The following table holds 8 crystals that contain arsenic together with their density, formation energy and mean nearest-neighbour distance, all calculated by me with optB88-vdW in CP2K 2026.2.

| crystal | structure | density (g/cm³) | formation energy (eV/atom) | mean nearest-neighbour distance (Å) |
|---|---|---|---|---|
| TaMo3As4 | P-6m2 | 9.350 | -0.20 | 2.594 |
| ZnTlAsSe | R3m | 6.201 | -0.20 | 2.565 |
| Ge2SbAsTe5 | P3m1 | 5.957 | -0.09 | 3.012 |
| AlGa5BiAs5 | P3m1 | 5.185 | -0.27 | 2.528 |
| AlGa4Sb2As3 | Cm | 4.859 | -0.29 | 2.541 |
| Al3GaIn2Sb5As | Cm | 4.708 | -0.23 | 2.663 |
| Al3GaIn2As6 | Cm | 4.485 | -0.42 | 2.512 |
| Li2CuAs | P6_3/mmc | 4.130 | -0.53 | 2.538 |

Crystals with a higher formation energy mostly have a higher density as well. The tendency does not hold for Ge2SbAsTe5 and TaMo3As4: although the formation energy of Ge2SbAsTe5 (-0.09 eV/atom) is higher than that of TaMo3As4 (-0.20 eV/atom), the density of Ge2SbAsTe5 (5.957 g/cm³) is lower than that of TaMo3As4 (9.350 g/cm³). In this table Ge2SbAsTe5 has the highest formation energy, -0.09 eV/atom, and Li2CuAs the lowest, -0.53 eV/atom.